The maximum gap near the Fermi level and maximum shift of a host atom of 11 point defects in crystals that contain silicon fill the table below. None of these numbers is measured. Tblite 0.8.0 computes them all with GFN1-xTB.

| crystal | crystal structure | defect | max. gap near the Fermi level (eV) | max. shift of a host atom (Å) |
|---|---|---|---|---|
| Si3Ge7 | R3m | Ge-on-Si antisite (site 2 of 3), cell of 30 atoms | 0.2 | 0.032 |
| Si3Ge | R3m | Ge interstitial, +1% biaxial strain in the (0001) plane, cell of 53 atoms | 0.3 | 0.164 |
| SiC | Imm2 | Cu interstitial, cell of 31 atoms | 0.3 | 1.228 |
| SiGe4 | C2/m | Si-on-Ge antisite (site 4 of 4), cell of 30 atoms | 0.3 | 0.030 |
| Si3Ge5 | P-43m | Si-on-Ge antisite (next to 4 Ge), cell of 32 atoms | 0.4 | 0.029 |
| SiGe | zinc blende | Ge interstitial, cell of 33 atoms | 0.4 | 0.082 |
| Si4SnC5 | Cm | Si interstitial, cell of 31 atoms | 0.8 | 1.045 |
| Si2GeN4 | Imma | Si vacancy (4-fold site), cell of 27 atoms | 1.9 | 0.583 |
| Si5SnC6 | C2 | C-on-Si antisite (site 1 of 3), cell of 36 atoms | 1.9 | 0.284 |
| GeSiC2 | P3m1 | Si-on-Ge antisite (site 1 of 2), −1% biaxial strain in the (0001) plane, cell of 32 atoms | 2.2 | 0.079 |
| Si5GeN8 | Pm | O interstitial, cell of 29 atoms | 4.0 | 0.164 |

This set of crystals reveals no clear connection between the maximum shift of a host atom and the maximum gap near the Fermi level. The Cu interstitial in SiC has the largest maximum shift of a host atom in the table, 1.228 Å, while the Si-on-Ge antisite in Si3Ge5 has the smallest, 0.029 Å.